The band gaps given here for 8 crystals that contain oxygen are calculated values (PW91, FLEUR). The calculations used crystal structures that had been relaxed with PBEsol. The mean atomic mass in the table is determined by the composition alone and is not an output of the calculations.

```json
[
  {"crystal": "Mg2Ag2CO", "structure": "R3m", "band gap (eV)": 0.00, "mean atomic mass (u)": 48.7},
  {"crystal": "LaYSc2O6", "structure": "R3", "band gap (eV)": 4.16, "mean atomic mass (u)": 41.4},
  {"crystal": "ZnCuRh4O8", "structure": "F-43m", "band gap (eV)": 0.00, "mean atomic mass (u)": 47.8},
  {"crystal": "AlHO2", "structure": "Pmn2_1", "band gap (eV)": 6.20, "mean atomic mass (u)": 15.0},
  {"crystal": "Sc2AlGaO6", "structure": "R3", "band gap (eV)": 4.30, "mean atomic mass (u)": 28.3},
  {"crystal": "Bi2SeCl2O", "structure": "P-4m2", "band gap (eV)": 0.87, "mean atomic mass (u)": 97.3},
  {"crystal": "Li2NbBiO6", "structure": "R-3", "band gap (eV)": 1.45, "mean atomic mass (u)": 41.2},
  {"crystal": "HfGeO4", "structure": "P-4m2", "band gap (eV)": 1.18, "mean atomic mass (u)": 52.5}
]
```

With some exceptions, the crystals with a larger band gap are those with a lower mean atomic mass. One deviation concerns HfGeO4 and ZnCuRh4O8: with 1.18 eV against 0.00 eV, HfGeO4 has the larger band gap, yet its mean atomic mass, 52.5 u, is higher than the 47.8 u of ZnCuRh4O8.